We calculated the formation energy, density and volume per atom of 10 crystals that contain hafnium with MACE-MPA-0, using MACE 0.3.16. The results are collected in the table. Whether all of these crystals can actually be made was not shown by the calculations, and some exist only on paper.

```
crystal,structure,formation energy (eV/atom),density (g/cm³),volume per atom (Å³)
Zr2HfTiO8,C2/m,-3.4357,5.942,12.5
HfTi3O8,I4/mmm,-3.0992,6.369,9.8
HfSi2SnO8,I-4,-2.7302,6.662,10.0
HfSiGeSnO8,P2,-2.4771,7.061,10.3
HfHgO3,R-3c,-2.3444,10.619,13.4
BaHfAg2O4,C2/m,-2.1401,6.664,18.5
Hf4TiCN4,R3m,-1.6603,12.065,11.4
HfSeO,half-Heusler,-1.6161,8.610,17.6
Hf4CN,P-42_1m,-0.9839,12.857,15.9
HfNb3Se8,Cmmm,-0.7524,6.149,24.5
```

Of the crystals in the table, HfNb3Se8 had the largest volume per atom (24.5 Å³) and HfTi3O8 the smallest volume per atom (9.8 Å³). Crystals with a higher formation energy mostly had a larger volume per atom as well, though not in every case. Comparing HfSi2SnO8 with Zr2HfTiO8 gave an exception. HfSi2SnO8 had a higher formation energy, −2.7302 eV/atom against −3.4357 eV/atom, and still a volume per atom that was smaller, 10.0 Å³ against 12.5 Å³.